The mean nearest-neighbour distance and density of states near the Fermi level given below were computed for 19 films that contain aluminium at the PBEsol level, with GPAW 26.7.0 used for all runs.

| crystal | crystal structure | film | mean nearest-neighbour distance (Å) | DOS within 0.2 eV of the Fermi level (states/eV per atom) |
|---|---|---|---|---|
| AlB2(11-20) | P6/mmm | 10.5 Å | 1.9141 | 0.168 |
| AlBP2(100) | C2/m | 17.6 Å | 2.0053 | 0.156 |
| Al3Co2(100) | C2/m | 3.7 Å | 2.3555 | 0.630 |
| Al5CoNi(010) | Cm | 5.6 Å | 2.3683 | 0.621 |
| Al4Ni3(001) | C2/m | 9.1 Å | 2.3786 | 0.535 |
| AlNi(11-20) | R-3m | 8.1 Å | 2.4325 | 0.602 |
| Al2CoNi(110) | P4/mmm | 4.0 Å | 2.4605 | 0.848 |
| Al3Ni2Pt(010) | Cmmm | 12.3 Å | 2.4930 | 0.395 |
| AlRu(110) | CsCl type | 4.2 Å | 2.5663 | 1.528 |
| Al2GaAs3(001) | Immm | 22.4 Å | 2.5851 | 0.459 |
| Al3InAs4(100) | I4/mmm | 10.7 Å | 2.5943 | 0.483 |
| Ti2Al3Pt3(111) | – | 9 Å, Pt at the surface | 2.6295 | 0.704 |
| AlAg(10-10) | R-3m | 4.2 Å | 2.6578 | 0.404 |
| Li5Al4(10-10) | P-3m1 | 7.7 Å | 2.6848 | 0.347 |
| TiTaAl4(010) | Amm2 | 7.8 Å | 2.7353 | 0.509 |
| Al5Ga(100) | C2/m | 12.0 Å | 2.7959 | 0.400 |
| AlGa(100) | Cmmm | 10.1 Å | 2.8630 | 0.408 |
| Zr3Al(0001) | – | 10 Å, Zr at the surface | 2.9616 | 1.518 |
| YAl(110) | CsCl type | 12.6 Å | 3.0726 | 0.522 |

Within this table, density of states near the Fermi level cannot be predicted from mean nearest-neighbour distance in any evident way. The density of states near the Fermi level of AlRu(110) (1.528 states/eV per atom) and that of Al2GaAs3(001) (0.459 states/eV per atom) differ clearly, even though their mean nearest-neighbour distance is almost the same (2.5663 Å and 2.5851 Å). The lowest density of states near the Fermi level is obtained for AlBP2(100) (0.156 states/eV per atom) and the highest density of states near the Fermi level for AlRu(110) (1.528 states/eV per atom).